### Change in volume per atom, maximum gap near the Fermi level and distance to the site's neighbours across a set of bromine-doped crystals

Each row of the table belongs to one of 12 bromine-doped crystals and gives change in volume per atom, maximum gap near the Fermi level and distance to the site's neighbours, calculated with r2SCAN+rVV10 in the unnamed code.

```
crystal,crystal structure,defect,change in volume (%),max. gap near the Fermi level (eV),mean distance to neighbours (Å)
TlI,Cmcm,"Br-doped, cell of 24 atoms",-1.138,2.45,3.48
GeSnBi4Te8,C2/m,"Br-doped, cell of 28 atoms",-0.070,0.69,3.10
GeAs2Te4,R-3m,"Br-doped, cell of 28 atoms",0.994,0.40,3.05
SnS,Pnma,"Br-doped, +2.4% biaxial strain in the (100) plane, cell of 32 atoms",0.723,1.40,3.04
GeSe,Pnma,"Br-doped, cell of 32 atoms",-1.407,0.80,2.91
Pt2Sn3S10,C2/m,"Br-doped, cell of 45 atoms",0.871,1.43,2.84
WMoS4,P-3m1,"Br-doped, cell of 48 atoms",0.438,0.69,2.65
WSeS,P-6m2,"Br-doped, cell of 48 atoms",-0.376,0.87,2.62
Cu3AsS4,Pmn2_1,"Br-doped, cell of 32 atoms",2.281,1.10,2.60
SrTiO3,cubic perovskite,"Br-doped, cell of 40 atoms",4.766,2.15,2.32
Ag2HgSiSe2S2,C2,"Br-doped, cell of 32 atoms",3.311,0.53,2.31
NiO,rock salt,"Br-doped, cell of 32 atoms",5.385,0.30,2.31
```

On average, the distance to the site's neighbours is 3.02 Å for the 3 crystals that contain germanium and 2.69 Å for the others. In most cases, the distance to the site's neighbours is smaller where the change in volume per atom is larger. Against the trend, the distance to the site's neighbours of Br-doped GeAs2Te4 (3.05 Å) is larger than that of Br-doped WSeS (2.62 Å), even though the change in volume per atom of Br-doped GeAs2Te4 is larger, 0.994 % against -0.376 %.